We calculated the maximum atomic spin moment, density of states near the Fermi level and degree of spin polarisation near the Fermi level of 7 crystals of space group P4/mmm with PBEsol, using FLEUR, and collected the results in the table. Before these calculations, the structures had been relaxed with a different method, PBE. Mean atomic masses were taken from the formulas, not from the calculations.

| crystal | mean atomic mass (u) | max. spin moment of an atom (μB) | DOS within 0.2 eV of the Fermi level (states/eV per atom) | degree of spin polarisation (%) |
|---|---|---|---|---|
| MnAl2Ni | 41.90 | 2.18 | 0.474 | 22.35 |
| Ba2VMoO6 | 51.75 | 0.87 | 0.385 | 24.96 |
| Zn2Fe3Ni5 | 59.18 | 2.69 | 0.605 | 36.85 |
| MnNi6Pt | 75.27 | 3.23 | 1.506 | 45.36 |
| Fe5Co4Pt | 71.00 | 2.89 | 0.713 | 54.60 |
| Fe2Co3Ni5 | 58.20 | 2.79 | 1.369 | 77.85 |
| SmY2ClO4 | 53.45 | 5.10 | 0.747 | 100.00 |

Among these crystals, Ba2VMoO6 has the smallest maximum atomic spin moment (0.87 μB) and SmY2ClO4 the largest (5.10 μB). Compare the degree of spin polarisation near the Fermi level and maximum atomic spin moment columns: a higher degree of spin polarisation near the Fermi level tends to go with a larger maximum atomic spin moment. An exception is Fe2Co3Ni5: its degree of spin polarisation near the Fermi level is higher than that of MnNi6Pt (77.85 % against 45.36 %), yet its maximum atomic spin moment is smaller (2.79 μB against 3.23 μB).